**Table of mean nearest-neighbour distance and density for crystals that contain tellurium**

We calculated the mean nearest-neighbour distance and density of 13 crystals that contain tellurium with PET-OMAD-S in UPET. The results are collected in the table. Only the chemical formula is needed for the mean atomic mass, so it is not a result of the calculations.

```
crystal            mean nearest-neighbour distance (Å)  mean atomic mass (u)  density (g/cm³)
Zn2Be2Te3S (Cm)                                 2.3297                 70.46              5.2
Ga4Te3Se3 (C2)                                  2.4883                 89.86              5.4
Zn2TeSe (R3m)                                   2.4889                 84.33              5.6
Cd4TeSe3 (P3m1)                                 2.6557                101.77              5.7
Mg3SiTe (Pm-3m)                                 2.7086                 45.72              3.0
Cd2Hg2Te3Se (R3m)                               2.7483                135.97              6.9
Mg5CdTe6 (P31m)                                 2.7871                 83.29              4.1
NaLiTe (P4/nmm)                                 2.8997                 52.51              3.6
Pb5TeSe2S2 (I4mm)                               2.9318                138.57              8.1
SnPb4TeS4 (R3m)                                 2.9561                120.33              7.5
Rb5AgTe3 (P-62m)                                3.2119                102.00              3.6
SrPbTe2 (P4/mmm)                                3.2660                137.50              6.6
BaPbTe2 (P4/mmm)                                3.3589                149.93              6.6
```

In this set, Mg3SiTe has the lowest density, 3.0 g/cm³, and Pb5TeSe2S2 the highest, 8.1 g/cm³. As a tendency, the density is higher for the crystals with a higher mean atomic mass. The tendency fails for Rb5AgTe3 and Zn2TeSe. Although Rb5AgTe3 has the higher mean atomic mass, 102.00 u against 84.33 u, its density of 3.6 g/cm³ is lower than the 5.6 g/cm³ of Zn2TeSe. The volume per atom is 47.203 Å³ for Rb5AgTe3 and 25.164 Å³ for Zn2TeSe. This difference explains why Rb5AgTe3 is the less dense crystal despite its heavier atoms. Although the mean atomic mass of Cd4TeSe3 (101.77 u) is close to that of Rb5AgTe3 (102.00 u), their density differs clearly: 5.7 g/cm³ against 3.6 g/cm³. Of the crystals in the table, 4 contain lead. Their mean density is 7.2 g/cm³, while the others average 4.8 g/cm³.